## Elastic constant C13, Debye temperature and mean nearest-neighbour distance of crystals that contain germanium, calculated

This memo covers 10 crystals that contain germanium. For each, elastic constant C13, Debye temperature and mean nearest-neighbour distance were calculated with SevenNet-0, using SevenNet.

```
crystal      structure  C13 (GPa)  elastic Debye temperature (K)  mean nearest-neighbour distance (Å)
ZrHfGe2         P4/mmm         47                            235                                 2.73
MgZnGe2O6           R3         85                            538                                 1.92
ZrHfTiGeO8         I-4        128                            431                                 1.88
SiGeSn2O8        I-4m2        130                            549                                 1.78
Zr3Co3Si2Ge      P-62m        133                            374                                 2.54
ZnAg2GeS4        I-42m         46                            224                                 2.36
Ge3Sn3N8          R-3m         95                            504                                 2.06
GePb3S4         P4/mmm         11                            223                                 2.87
BaAl2AuGe         I4mm         44                            185                                 2.76
LaNbGe3       P6_3/mmc         62                            242                                 2.70
```

SiGeSn2O8 has the highest Debye temperature in the table, at 549 K. BaAl2AuGe has the lowest, at 185 K. Crystals with a higher Debye temperature mostly have a smaller mean nearest-neighbour distance. Compare LaNbGe3 and ZnAg2GeS4. Debye temperature: 242 K and 224 K. Mean nearest-neighbour distance: 2.70 Å and 2.36 Å. So LaNbGe3 has the higher Debye temperature but the larger mean nearest-neighbour distance.